Calculations with LDA in FLEUR MaX-R8.1 give the densities of states near the Fermi level for the 11 crystals that contain gallium in the table below. The atomic positions and cell shapes come from an earlier relaxation with r2SCAN. The mean atomic mass is fixed by the composition, so it is given here without any calculation.

| crystal | structure | DOS within 0.2 eV of the Fermi level (states/eV per atom) | mean atomic mass (u) |
|---|---|---|---|
| MgSc2Ga2 | P4/mbm | 0.73 | 50.73 |
| Nb6GaSn | Pm-3 | 1.54 | 93.23 |
| TiGa3 | Cu3Au type | 0.57 | 64.26 |
| Hf3Ga2 | P4/mbm | 1.05 | 134.98 |
| GaFe | CsCl type | 1.28 | 62.78 |
| Nb6GaPt | Pm-3 | 1.50 | 102.78 |
| GaMo2C | P6_3/mmc | 0.58 | 68.41 |
| BaZn3Ga | I4mm | 0.62 | 80.64 |
| Nb6GaPb | Pm-3 | 1.50 | 104.29 |
| GaIn2Bi2P | I-4m2 | 0.10 | 124.72 |
| GaNi4Ge3 | Im-3m | 0.43 | 65.30 |

- The density of states near the Fermi level ranges from 0.10 states/eV per atom for GaIn2Bi2P up to 1.54 states/eV per atom for Nb6GaSn.
- We find no clear connection between the mean atomic mass and the density of states near the Fermi level of these crystals.
- If we take the 3 crystals that contain niobium, their density of states near the Fermi level averages 1.51 states/eV per atom. For the rest of the table the average is 0.67 states/eV per atom.